We calculated the change in volume per atom and distance to the site's neighbours of 12 silicon-doped crystals that contain arsenic with PET-OMat-S, using UPET 0.3.1. The results are listed below.

| crystal | crystal structure | defect | change in volume (%) | mean distance to neighbours (Å) |
|---|---|---|---|---|
| In2SbAs | R3m | Si-doped, cell of 28 atoms | -2.0 | 2.60 |
| AlInAsP | P3m1 | Si-doped, cell of 36 atoms | -0.1 | 2.50 |
| Ga2In3AsP4 | R3m | Si-doped, cell of 30 atoms | 0.4 | 2.50 |
| InAs | Imm2 | Si-doped, +2.25% biaxial strain in the (110) plane, cell of 32 atoms | -0.8 | 2.47 |
| Ga3Sb2As | I-4m2 | Si-doped, cell of 30 atoms | -0.7 | 2.45 |
| Al4SbAs3 | P-43m | Si-doped, cell of 32 atoms | 0.2 | 2.45 |
| GaAs | I-4m2 | Si-doped, +3% biaxial strain in the (001) plane, cell of 32 atoms | -0.1 | 2.44 |
| GaBAs2 | P-4m2 | Si-doped, cell of 32 atoms | 2.8 | 2.43 |
| Ga3AlAs4 | P-4m2 | Si-doped, +1% biaxial strain in the (001) plane, cell of 32 atoms | -0.2 | 2.43 |
| Al2GaAs2P | P3m1 | Si-doped, cell of 24 atoms | 0.2 | 2.43 |
| Al4SbAs2N | Pmm2 | Si-doped, cell of 32 atoms | -0.2 | 2.38 |
| B3SbAs2 | P3m1 | Si-doped, cell of 24 atoms | -0.5 | 2.07 |

The change in volume per atom is largest for Si-doped GaBAs2, at 2.8 %, and smallest for Si-doped In2SbAs, at -2.0 %. Knowing the change in volume per atom of a crystal in this table tells little about its distance to the site's neighbours. The 6 crystals that contain gallium have a mean change in volume per atom of 0.4 %, the others a mean of -0.6 %.